**Table of transverse speed of sound and shear modulus: crystals that contain yttrium**

For each of 14 crystals that contain yttrium, the table lists the transverse speed of sound and shear modulus. These are computed values, obtained with PET-OMat-S as implemented in UPET 0.3.1.

\begin{tabular}{lrr}
\hline
crystal & transverse speed of sound (km/s) & shear modulus (GPa) \\
\hline
Y2ZnP2Br2 (R3m) & 1.70 & 11.3 \\
YCoGe5 (P4/mmm) & 1.96 & 25.9 \\
Y2BiSb (R-3m) & 2.04 & 28.5 \\
LiY2ZnIn2 (P-6m2) & 2.27 & 29.2 \\
YPt3B (R-3m) & 1.80 & 45.2 \\
LaY3Al8 (C2/m) & 3.67 & 55.4 \\
Y2O3 (P-4m2) & 3.48 & 57.1 \\
Ba2YNbO6 (Fm-3m) & 3.61 & 76.7 \\
YAl8Ni4 (I4/mmm) & 4.09 & 80.1 \\
YNbCS (R3m) & 3.70 & 80.7 \\
YIr2ReSi2 (Cmmm) & 2.81 & 94.2 \\
YSc2Al2N5 (R3m) & 5.07 & 118.4 \\
YScN2 (P-3m1) & 5.01 & 128.5 \\
YScN2 (Imma) & 5.03 & 129.2 \\
\hline
\end{tabular}

The highest shear modulus in the table belongs to YScN2 (Imma), at 129.2 GPa. The lowest belongs to Y2ZnP2Br2, at 11.3 GPa. On the whole, a higher shear modulus goes together with a higher transverse speed of sound in this table. Compare YIr2ReSi2 with LaY3Al8. The shear modulus of YIr2ReSi2 is higher (94.2 GPa against 55.4 GPa), while its transverse speed of sound is lower (2.81 km/s against 3.67 km/s), contrary to the tendency. Averaged over the 3 crystals that contain nitrogen, the shear modulus is 125.4 GPa. The remaining crystals give a mean of 53.1 GPa.